Calculations with PBE in VASP gave the density and volume per atom of 12 crystals that contain lead. These values are collected in the table. Mean atomic mass depends only on the formula. It is not a result of the calculations.

```
crystal   structure  mean atomic mass (u)  density (g/cm³)  volume per atom (Å³)
Tb3YPb        P-62m                   155             5.98                  42.9
Tb3YPb         P6mm                   155             5.99                  42.8
Tb3YPb         P4mm                   155             7.74                  33.2
Pb4TeSe3     I4/mmm                   149             7.86                  31.5
YPb         WC type                   148             8.29                  29.7
PbSe           Imm2                   143             5.78                  41.1
AuMo3Pb       Pm-3m                   138             9.79                  23.5
PbI7          Fm-3m                   137             6.34                  35.8
Ru2Pb          R-3m                   136            10.23                  22.1
Pb3O2         P-3m1                   131            10.52                  20.6
Zn2Pb         P-3m1                   113             8.38                  22.3
PbH2      CdI2 type                    70             7.83                  14.8
```

In most pairs of crystals, the one with the larger volume per atom has the lower density. AuMo3Pb and PbH2 break the tendency. With 23.5 Å³, the volume per atom of AuMo3Pb is larger than the 14.8 Å³ of PbH2. Its density, 9.79 g/cm³, is higher than the 7.83 g/cm³ of PbH2. The larger volume per atom belongs to AuMo3Pb. So does the higher density. Heavier atoms explain this: 138 u on average for AuMo3Pb, 70 u for PbH2. Density equals mean atomic mass over volume per atom. The crystals that contain terbium number 3. They have a mean density of 6.57 g/cm³. For the rest it is 8.34 g/cm³. For Pb3O2, the density is 10.52 g/cm³. No other crystal here reaches that. At the other end stands PbSe, with 5.78 g/cm³. PBE usually places volumes a little above measurement. The densities end up a little too low.